# Calculated density and mean nearest-neighbour distance of crystals of space group I-4 that contain sulfur

The density and mean nearest-neighbour distance of 8 crystals of space group I-4 that contain sulfur were calculated with PET-OMAD-S. The program was UPET. The results are in the table. The mean atomic mass was worked out from the formula. It is not a result of the calculations.

```
crystal     mean atomic mass (u)  density (g/cm³)  mean nearest-neighbour distance (Å)
MgAu2SnS4                  83.15            6.006                               2.4562
MgAg2SnS4                  60.87            4.355                               2.4465
GaCdSbS4                   61.73            4.149                               2.3786
GaInAg2S4                  66.07            4.899                               2.3678
CuAgHgPbS4                 88.43            6.362                               2.3634
MgCu2SnS4                  49.79            4.096                               2.3176
AlGaCdS4                   48.19            3.620                               2.3037
GeSnS4                     53.26            3.465                               2.2578
```

Crystals with a larger mean nearest-neighbour distance mostly have a higher density as well. MgAg2SnS4 has a larger mean nearest-neighbour distance than CuAgHgPbS4 (2.4465 Å against 2.3634 Å). Yet its density is lower: 4.355 g/cm³ against 6.362 g/cm³.

GaInAg2S4 and CuAgHgPbS4 have nearly the same mean nearest-neighbour distance, 2.3678 Å and 2.3634 Å. Their density differs clearly: 4.899 g/cm³ against 6.362 g/cm³. The series MgCu2SnS4 2.3176 Å, MgAg2SnS4 2.4465 Å, MgAu2SnS4 2.4562 Å changes one element down a group. The mean nearest-neighbour distance increases at each step. Of all the crystals, MgAu2SnS4 has the largest mean nearest-neighbour distance. It is 2.4562 Å. At the other end stands GeSnS4, with 2.2578 Å.